Films that contain vanadium: electron affinity, minimum direct gap and ionisation energy

The following table collects the calculated electron affinity, minimum direct gap and ionisation energy of 10 films that contain vanadium. The calculations were carried out in VASP at the HSE06 level. The geometries on which these values rest were obtained by relaxation with PBEsol.

| crystal | crystal structure | film | electron affinity (eV) | minimum direct gap (eV) | ionisation energy (eV) |
|---|---|---|---|---|---|
| V2SO4(010) | – | 12 Å, S at the surface | 5.3 | 2.327 | 7.3 |
| V2SeO4(010) | – | 12 Å, Se at the surface | 5.1 | 1.944 | 6.7 |
| BiVO4(110) | I4_1/amd | 7.7 Å | 4.9 | 3.430 | 8.3 |
| VBS4(100) | I-4 | 5.0 Å | 4.8 | 1.629 | 6.4 |
| V2O5(010) | Pmmn | 5.8 Å | 4.7 | 3.292 | 7.7 |
| TaVO5(010) | P2_1/m | 3.7 Å | 4.6 | 3.304 | 7.9 |
| LuVO4(110) | I4_1/amd | 7.4 Å | 4.5 | 4.151 | 8.7 |
| YVO4(110) | I4_1/amd | 7.5 Å | 4.3 | 4.245 | 8.5 |
| VGaC2(11-20) | P6_3mc | 6.6 Å | 3.7 | 1.378 | 4.9 |
| VGaS4(110) | Cmcm | 16.9 Å | 3.4 | 1.597 | 4.9 |

Crystals with a larger minimum direct gap tend to have a higher ionisation energy as well. The tendency does not hold for YVO4(110) and LuVO4(110). With a minimum direct gap of 4.245 eV, YVO4(110) exceeds LuVO4(110) (4.151 eV), but the ionisation energy of YVO4(110), 8.5 eV, is lower than that of LuVO4(110), 8.7 eV. With respect to the minimum direct gap, the extremes are YVO4(110) at 4.245 eV and VGaC2(11-20) at 1.378 eV. Of the crystals listed, 7 contain oxygen. Their mean minimum direct gap is 3.242 eV, while that of the others is 1.535 eV.